**Results for point defects in crystals that contain cobalt: maximum atomic spin moment and density of states near the Fermi level**

For 9 point defects in crystals that contain cobalt, the maximum atomic spin moment and density of states near the Fermi level given here were obtained from calculations with PBEsol, performed in GPAW 26.7.0.

| crystal | crystal structure | defect | max. spin moment of an atom (μB) | DOS within 0.4 eV of the Fermi level (states/eV per atom) |
|---|---|---|---|---|
| FeCo2Si | Heusler | Ru-doped, cell of 32 atoms | 2.70 | 1.0 |
| Co | hcp | 6.25% Pt | 1.69 | 1.0 |
| CoCu5 | R-3m | Co vacancy, cell of 23 atoms | 1.46 | 0.7 |
| CoRuSi | P-62m | Al-doped, cell of 27 atoms | 1.30 | 1.1 |
| CoNiSi | half-Heusler | Bi-doped, cell of 24 atoms | 1.29 | 1.3 |
| ZrVCoSi2 | I-4m2 | 10% Ge | 0.85 | 0.9 |
| FeCo3S8 | R-3 | N-doped, cell of 24 atoms | 0.69 | 0.5 |
| SrCo2As2 | I4/mmm | Co vacancy, cell of 24 atoms | 0.58 | 0.7 |
| TiCo3 | Cu3Au type | Mo-doped, cell of 32 atoms | 0.00 | 1.2 |

The values given here reveal no systematic dependence of the density of states near the Fermi level on the maximum atomic spin moment. Among the crystals in the table, 4 contain silicon. Their mean density of states near the Fermi level is 1.1 states/eV per atom, compared with 0.8 states/eV per atom for the remainder. Of all the entries, Bi-doped CoNiSi shows the highest density of states near the Fermi level (1.3 states/eV per atom), while N-doped FeCo3S8 shows the lowest density of states near the Fermi level (0.5 states/eV per atom).